### Calculated minimum direct gap, ionisation energy and electron affinity for single layers

The table below contains 12 single layers. For each of them it gives the minimum direct gap, ionisation energy and electron affinity, which were calculated with HSEsol using VASP. All crystal structures in this set come from an earlier relaxation with PBEsol.

| crystal | minimum direct gap (eV) | ionisation energy (eV) | electron affinity (eV) |
|---|---|---|---|
| YCl3 | 6.533 | 9.362 | 2.829 |
| GaCl3 | 5.498 | 8.930 | 3.468 |
| ZrMo2O8 | 4.799 | 10.023 | 5.307 |
| SnO | 3.605 | 6.079 | 2.792 |
| Al2SeS | 2.820 | 6.624 | 3.859 |
| In2S3 | 2.731 | 6.512 | 3.860 |
| Cu2MoS4 | 2.628 | 6.519 | 4.362 |
| InSe | 2.568 | 6.579 | 4.074 |
| HfSe2 | 2.177 | 6.012 | 4.894 |
| ZrSe2 | 1.825 | 6.059 | 5.034 |
| ZrHf4SnS12 | 1.511 | 7.043 | 5.533 |
| Ge4TeSe3 | 1.112 | 4.414 | 3.303 |

YCl3 has the largest minimum direct gap in this set, 6.533 eV, while Ge4TeSe3 has the smallest, 1.112 eV. Crystals with a higher ionisation energy mostly have a larger minimum direct gap as well, though not in every case.

Not every pair follows the trend. ZrHf4SnS12, whose ionisation energy is higher than that of SnO (7.043 eV versus 6.079 eV), has a minimum direct gap of 1.511 eV, which is smaller than the 3.605 eV found for SnO. The 5 crystals that contain selenium have a mean minimum direct gap of 2.100 eV, and the others one of 3.901 eV.